# Films that contain gallium: electron affinity, mean nearest-neighbour distance, band gap and surface energy

We calculated the electron affinity, mean nearest-neighbour distance, band gap and surface energy of 9 films that contain gallium with PBEsol in the unnamed code, and the results are listed below.

```json
[
  {"crystal": "GaInAg2Se4(100)", "crystal structure": "I-4", "film": "12.0 Å", "electron affinity (eV)": 5.228, "mean nearest-neighbour distance (Å)": 2.453, "band gap (eV)": 0.47, "surface energy (J/m²)": 0.589},
  {"crystal": "AlGa4As4P(010)", "crystal structure": "Cm", "film": "6.0 Å", "electron affinity (eV)": 4.975, "mean nearest-neighbour distance (Å)": 2.404, "band gap (eV)": 0.19, "surface energy (J/m²)": 0.793},
  {"crystal": "GaAg2BS4(100)", "crystal structure": "I-4", "film": "11.0 Å", "electron affinity (eV)": 4.805, "mean nearest-neighbour distance (Å)": 2.108, "band gap (eV)": 0.90, "surface energy (J/m²)": 0.729},
  {"crystal": "NbGaO4(010)", "crystal structure": "P2/c", "film": "16.7 Å", "electron affinity (eV)": 4.545, "mean nearest-neighbour distance (Å)": 1.899, "band gap (eV)": 2.89, "surface energy (J/m²)": 1.171},
  {"crystal": "AlGa2SbAs2(11-20)", "crystal structure": "P3m1", "film": "10.3 Å", "electron affinity (eV)": 4.340, "mean nearest-neighbour distance (Å)": 2.473, "band gap (eV)": 0.53, "surface energy (J/m²)": 0.622},
  {"crystal": "MgGaInO4(11-20)", "crystal structure": "R3m", "film": "6.7 Å", "electron affinity (eV)": 4.285, "mean nearest-neighbour distance (Å)": 1.949, "band gap (eV)": 1.84, "surface energy (J/m²)": 1.206},
  {"crystal": "TaGaO4(001)", "crystal structure": "P2/c", "film": "9.9 Å", "electron affinity (eV)": 4.089, "mean nearest-neighbour distance (Å)": 1.893, "band gap (eV)": 2.88, "surface energy (J/m²)": 1.469},
  {"crystal": "Li3AlGa2Se3S3(010)", "crystal structure": "Cm", "film": "11.0 Å", "electron affinity (eV)": 3.779, "mean nearest-neighbour distance (Å)": 2.371, "band gap (eV)": 1.94, "surface energy (J/m²)": 0.264},
  {"crystal": "SrAlGaSe4(101)", "crystal structure": "P4/nbm", "film": "7.2 Å", "electron affinity (eV)": 3.729, "mean nearest-neighbour distance (Å)": 2.438, "band gap (eV)": 1.94, "surface energy (J/m²)": 0.628}
]
```

On the whole, crystals with a larger mean nearest-neighbour distance have a smaller band gap, though not every pair follows this. SrAlGaSe4(101) goes against this: its mean nearest-neighbour distance is larger than that of GaAg2BS4(100) (2.438 Å against 2.108 Å), yet its band gap is larger (1.94 eV against 0.90 eV). AlGa2SbAs2(11-20) and AlGa4As4P(010) also go against the trend: AlGa2SbAs2(11-20) has the larger mean nearest-neighbour distance (2.473 Å against 2.404 Å), yet its band gap of 0.53 eV is larger than the 0.19 eV of AlGa4As4P(010). On average, the band gap is 2.54 eV for the 3 crystals that contain oxygen and 0.99 eV for the rest. The mean nearest-neighbour distance of GaInAg2Se4(100), 2.453 Å, is very close to that of SrAlGaSe4(101), 2.438 Å. Their band gap is not: 0.47 eV for GaInAg2Se4(100) and 1.94 eV for SrAlGaSe4(101). The band gap ranges from 0.19 eV for AlGa4As4P(010) up to 2.89 eV for NbGaO4(010).